**Crystals that contain tungsten, calculated maximum zone-centre phonon frequency without LO shift, transverse speed of sound, Fermi velocity and Young's modulus**

The following table contains calculated values of the maximum zone-centre phonon frequency without LO shift, transverse speed of sound, Fermi velocity and Young's modulus for 19 crystals that contain tungsten. The calculations were carried out in the unnamed plane-wave code with PBEsol.

```
crystal   structure  max. phonon at Γ, no LO shift (cm⁻¹)  transverse speed of sound (km/s)  mean Fermi velocity (×10⁵ m/s)  Young's modulus (GPa)
TaNbRuW       F-43m                                 245.9                               2.9                           3.331                 313.20
TaRuWMo       F-43m                                 234.0                               2.8                           4.009                 320.29
TiAlWMo        P4mm                                 324.3                               3.2                           2.912                 246.98
AlW2           Fmmm                                 357.3                               2.8                           5.603                 281.58
HfWSi          P3m1                                 428.8                               1.7                           3.563                 102.89
W2SiC          Pmm2                                 651.0                               2.8                           3.415                 264.36
NiW3     Cu3Au type                                 227.2                               2.3                           5.461                 248.71
PtIrWMo        Pmm2                                 211.7                               3.2                           5.303                 484.13
WMoSiN         Pmm2                                 535.6                               3.1                           3.738                 265.77
HfWC           P3m1                                 654.3                               2.8                           2.261                 298.11
TiWGe2         P4mm                                 333.3                               3.0                           4.872                 238.38
TaIrWMo       F-43m                                 215.5                               2.3                           3.664                 245.36
Al2CoW       P4/mmm                                 375.7                               3.0                           4.114                 215.90
TaWGe          P3m1                                 251.1                               2.1                           4.507                 173.84
WMoB           P3m1                                 698.8                               3.6                           5.779                 416.87
NbW3         P4/mmm                                 262.0                               2.8                           7.892                 334.86
TiTaRuW       F-43m                                 289.9                               2.5                           4.725                 228.09
WMo3           P2/m                                 264.9                               3.3                           7.251                 350.99
TiWC2          Pmm2                                 640.3                               3.7                           2.661                 358.29
```

The transverse speed of sound ranges from 1.7 km/s for HfWSi to 3.7 km/s for TiWC2. For most entries, a higher transverse speed of sound is accompanied by a higher Young's modulus. An exception is found in TiAlWMo and NbW3: TiAlWMo has the higher transverse speed of sound of the two (3.2 km/s against 2.8 km/s), yet its Young's modulus is lower than that of NbW3 (246.98 GPa against 334.86 GPa). Al2CoW and NiW3 constitute a further counterexample. The higher transverse speed of sound is obtained for Al2CoW, at 3.0 km/s compared with 2.3 km/s for NiW3. Nevertheless, the Young's modulus of Al2CoW (215.90 GPa) is lower than the 248.71 GPa calculated for NiW3.